Below are work function and mean nearest-neighbour distance for 9 films that contain hafnium. All values come from r2SCAN calculations run in VASP.

<table>
<tr><th>crystal</th><th>crystal structure</th><th>film</th><th>work function (eV)</th><th>mean nearest-neighbour distance (Å)</th></tr>
<tr><td>Hf3V2C5(001)</td><td>–</td><td>12 Å, V at the surface</td><td>4.5</td><td>2.11</td></tr>
<tr><td>HfCoNiSi2(010)</td><td>C2/m</td><td>5.5 Å</td><td>4.6</td><td>2.31</td></tr>
<tr><td>HfTaC2(11-20)</td><td>R-3m</td><td>4.8 Å</td><td>3.9</td><td>2.19</td></tr>
<tr><td>ZrHfN2(010)</td><td>C2/m</td><td>4.7 Å</td><td>3.8</td><td>2.10</td></tr>
<tr><td>ZrHf5N6(100)</td><td>C2/m</td><td>20.3 Å</td><td>2.1</td><td>2.21</td></tr>
<tr><td>HfPtSi(010)</td><td>Pnma</td><td>5.9 Å</td><td>4.6</td><td>2.51</td></tr>
<tr><td>HfSi(100)</td><td>Pnma</td><td>13.7 Å</td><td>2.7</td><td>2.55</td></tr>
<tr><td>HfTi2CN2(010)</td><td>Immm</td><td>4.4 Å</td><td>2.5</td><td>2.11</td></tr>
<tr><td>HfTiN(010)</td><td>Cmmm</td><td>14.9 Å</td><td>3.6</td><td>2.13</td></tr>
</table>

Crystals that contain nitrogen, 4 in number, average 3.0 eV in work function, compared with 4.1 eV for the rest. The table shows no clear relation between work function and mean nearest-neighbour distance.